### Calculated volume per atom, density of states near the Fermi level and density of crystals of space group P-3m1

For 10 crystals of space group P-3m1, the volume per atom, density of states near the Fermi level and density were calculated with PBE using CP2K 2026.2, and the results are given below. The mean atomic mass listed in the table follows from the formula of each crystal rather than from the computed results.

| crystal | volume per atom (Å³) | DOS within 0.2 eV of the Fermi level (states/eV per atom) | density (g/cm³) | mean atomic mass (u) |
|---|---|---|---|---|
| TiAl | 16.93 | 0.77 | 3.671 | 37.4 |
| HfNb2CN2 | 11.37 | 0.38 | 9.844 | 67.4 |
| Ti4Mo2BN | 13.62 | 1.10 | 6.218 | 51.0 |
| CuPtSn2 | 20.55 | 0.41 | 10.020 | 124.0 |
| LaAl2As2 | 23.18 | 0.55 | 4.911 | 68.5 |
| SrAl2Ga2 | 24.74 | 0.46 | 3.773 | 56.2 |
| YNbTe2 | 25.41 | 0.57 | 7.139 | 109.3 |
| CoRu2Si6 | 14.39 | 0.42 | 5.508 | 47.7 |
| LaAl2Ga2 | 23.22 | 0.47 | 4.754 | 66.5 |
| NiPt | 13.77 | 1.91 | 15.307 | 126.9 |

Crystals with a higher density tend to have a higher mean atomic mass as well. One deviation is found for Ti4Mo2BN and LaAl2As2. The density is 6.218 g/cm³ for Ti4Mo2BN and 4.911 g/cm³ for LaAl2As2, while the mean atomic mass is 51.0 u and 68.5 u, so the mean atomic mass of Ti4Mo2BN is lower despite its higher density. The lower density of LaAl2As2 compared with Ti4Mo2BN is explained by its volume per atom, 23.18 Å³ against 13.62 Å³, which outweighs its heavier atoms.